Point defects in crystals that contain palladium and their computed defect formation energy, outward shift of the neighbours and density of states near the Fermi level

For 6 point defects in crystals that contain palladium, we calculated defect formation energy, outward shift of the neighbours and density of states near the Fermi level with r2SCAN+D3(BJ)-ATM as implemented in the unnamed plane-wave code, and the results are collected below.

\begin{tabular}{lrrrrr}
\hline
crystal & crystal structure & defect & defect formation energy (eV) & mean outward shift of neighbours (Å) & DOS within 0.4 eV of the Fermi level (states/eV per atom) \\
\hline
Cu4Pd & I4/m & Pd vacancy, cell of 29 atoms & 1.6 & -0.06 & 0.302 \\
CuPd2Sn & P4/mmm & Cu vacancy, cell of 31 atoms & 0.4 & -0.01 & 0.356 \\
PdPt & P4/mmm & Pd vacancy, cell of 31 atoms & 1.0 & -0.06 & 1.388 \\
Pd5GeSn & P4/mmm & Pd vacancy (11-fold site), cell of 27 atoms & 1.5 & -0.05 & 0.234 \\
Cu2AuPd6Sn3 & Pmmm & Cu vacancy, cell of 23 atoms & 0.4 & -0.01 & 0.379 \\
ScPd6Sb & P4/mmm & Sb-on-Sc antisite, cell of 32 atoms & 1.9 & 0.01 & 0.397 \\
\hline
\end{tabular}

The outward shift of the neighbours and the density of states near the Fermi level appear to vary independently across this table.

The defects are neutral, and their energies are for atoms exchanged with the pure elements.